**Calculated electron affinity and band gap of single layers that contain sulfur**

Using VASP with SCAN, we computed electron affinity and band gap for 12 single layers that contain sulfur. The values follow. Prior to these runs, each structure was relaxed with PBE.

| crystal | electron affinity (eV) | band gap (eV) |
|---|---|---|
| Hf3SeS5 | 5.098 | 1.36 |
| ZrPtS4 | 5.236 | 1.14 |
| Bi2S3 | 5.398 | 1.28 |
| As4Se3S3 | 4.894 | 0.87 |
| Pb4SO3 | 2.600 | 1.76 |
| ZrHf2Se3S3 | 5.081 | 1.04 |
| Hf2TiSe3S3 | 5.399 | 0.53 |
| Ga2S3 | 6.090 | 0.80 |
| WMoS4 | 4.256 | 1.80 |
| Mo2SeS3 | 4.267 | 1.71 |
| Bi4Se3S3 | 5.277 | 1.06 |
| Ga2In4Se3S3 | 4.468 | 1.83 |

Crystals whose band gap is larger tend to have a smaller electron affinity. Compared with As4Se3S3, Bi2S3 has a larger band gap (1.28 eV, 0.87 eV) and still a larger electron affinity (5.398 eV, 4.894 eV). Of all entries, Ga2In4Se3S3 has the largest band gap, at 1.83 eV, and Hf2TiSe3S3 the smallest, at 0.53 eV.